A comparison of bulk modulus, transverse speed of sound and volume per atom in crystals that contain silicon

The table gives calculated values of the bulk modulus, transverse speed of sound and volume per atom for 15 crystals that contain silicon. The calculations were done in UPET 0.3.1 with PET-OMat-S.

| crystal | structure | bulk modulus (GPa) | transverse speed of sound (km/s) | volume per atom (Å³) |
|---|---|---|---|---|
| Mg2Si | antifluorite | 61 | 4.818 | 21.5 |
| HfSi2GeO8 | Pmmm | 224 | 4.498 | 9.8 |
| Zn3Si2GeC3S3 | P31m | 117 | 4.122 | 14.7 |
| Al3Co4Si | R3 | 172 | 3.710 | 11.7 |
| Fe4Co2SiGe | Pmn2_1 | 215 | 3.370 | 11.4 |
| Hf2Co4Si3Ge | Amm2 | 180 | 3.152 | 13.6 |
| Mg2Si2As3P | C2 | 61 | 3.019 | 23.3 |
| Si7Ge3Sn4 | Imm2 | 60 | 2.955 | 25.2 |
| CoSi2 | I4/mmm | 167 | 2.932 | 12.1 |
| VWSi | I4mm | 216 | 2.848 | 14.1 |
| Ni3PdSi2Ge2 | Pm | 142 | 2.686 | 13.7 |
| Ti2Ta2Si3Ge | Pmm2 | 142 | 2.676 | 15.9 |
| Pd2SiGe | Pmc2_1 | 133 | 2.351 | 15.9 |
| CoIr2Si6 | Immm | 162 | 2.347 | 14.7 |
| Pt3SiGe | Cmcm | 177 | 1.934 | 15.9 |

When the crystals are compared, those with a higher bulk modulus usually show a smaller volume per atom, though there may be exceptions. An exception is Pt3SiGe: its bulk modulus is higher than that of Ni3PdSi2Ge2 (177 GPa against 142 GPa), yet its volume per atom is larger (15.9 Å³ against 13.7 Å³).